# Change in volume per atom, substitution energy and distance to the site's neighbours in a set of antimony-doped crystals

What follows is a table of change in volume per atom, substitution energy and distance to the site's neighbours for 9 antimony-doped crystals, computed with MACE-MPA-0+D3(BJ) in MACE.

| crystal | crystal structure | defect | change in volume (%) | substitution energy (eV) | mean distance to neighbours (Å) |
|---|---|---|---|---|---|
| GaIn3Se4 | P3m1 | Sb-doped, cell of 32 atoms | 0.7 | 1.65 | 2.786 |
| In2SeS | R3m | Sb-doped, cell of 32 atoms | 1.3 | 1.69 | 2.774 |
| W2SeS3 | P-3m1 | Sb-doped, cell of 36 atoms | 0.2 | 1.59 | 2.771 |
| MoTeS | P3m1 | Sb-doped, cell of 36 atoms | -0.1 | 0.53 | 2.764 |
| GaIn3Se3S | P3m1 | Sb-doped, cell of 32 atoms | 0.1 | 1.47 | 2.646 |
| GaInSeS | R3m | Sb-doped, cell of 28 atoms | 0.3 | 1.66 | 2.632 |
| Si3GeO8 | Cmmm | Sb-doped, cell of 24 atoms | 7.7 | 5.42 | 1.987 |
| SiGeO4 | I4_1md | Sb-doped, cell of 36 atoms | 3.4 | 2.05 | 1.977 |
| Zn2SiO4 | I-42d | Sb-doped, cell of 28 atoms | 4.0 | 5.62 | 1.929 |

Sb-doped Zn2SiO4 has the highest substitution energy here (5.62 eV), and Sb-doped MoTeS the lowest (0.53 eV). There is a tendency for substitution energy and change in volume per atom to rise together: where the substitution energy is higher, the change in volume per atom is usually larger too. Against the tendency, Sb-doped GaInSeS and Sb-doped GaIn3Se4 stand the other way round in change in volume per atom: Sb-doped GaInSeS has the higher substitution energy (1.66 eV vs. 1.65 eV), but a change in volume per atom of 0.3 %, which is smaller than 0.7 %. If you take the 3 crystals that contain oxygen, their substitution energy averages 4.36 eV, while the rest come to 1.43 eV.

Energies refer to neutral defects, with atoms exchanged with the pure elements.